Table of longitudinal speed of sound, shear modulus and formation energy, crystals of space group Imm2

For 14 crystals of space group Imm2, the longitudinal speed of sound, shear modulus and formation energy were calculated with MACE-MPA-0+D3(BJ) in MACE 0.3.16. The values are given below.

\begin{tabular}{lrrr}
\hline
crystal & longitudinal speed of sound (km/s) & shear modulus (GPa) & formation energy (eV/atom) \\
\hline
MgHg4Te5 & 2.8 & 12.94 & -0.229 \\
Al3In2As4P & 5.2 & 29.80 & -0.326 \\
Mg6SiGeSn & 5.6 & 30.63 & -0.192 \\
Ga2BP3 & 6.1 & 44.64 & -0.227 \\
BaSc2TiO6 & 6.4 & 53.57 & -3.368 \\
Zr3Ge3N8 & 6.5 & 63.13 & -0.706 \\
HfTiSn2O8 & 6.8 & 89.84 & -2.668 \\
Zn3Be2O5 & 6.8 & 64.29 & -2.020 \\
TaNbP2 & 6.9 & 134.47 & -1.026 \\
ScGa2N3 & 6.9 & 64.78 & -0.939 \\
Mg2Zn2SiSnO8 & 7.0 & 63.40 & -2.291 \\
HfTi2SnO8 & 7.3 & 93.50 & -2.997 \\
YScInN3 & 7.3 & 114.97 & -1.254 \\
LaYAl2O6 & 7.6 & 113.22 & -3.559 \\
\hline
\end{tabular}

- The longitudinal speed of sound of LaYAl2O6, 7.6 km/s, is the highest longitudinal speed of sound in the table. At the other end stands MgHg4Te5 with 2.8 km/s.
- A tendency is seen for the shear modulus to be higher in crystals whose longitudinal speed of sound is higher.
- An exception is Mg2Zn2SiSnO8: its longitudinal speed of sound is higher than that of HfTiSn2O8 (7.0 km/s against 6.8 km/s), yet its shear modulus is lower (63.40 GPa against 89.84 GPa).
- The 3 crystals that contain magnesium have a mean longitudinal speed of sound of 5.1 km/s, the others one of 6.7 km/s.
- Similar longitudinal speed of sound, different shear modulus: TaNbP2 has 6.9 km/s and 134.47 GPa, Mg2Zn2SiSnO8 has 7.0 km/s and 63.40 GPa.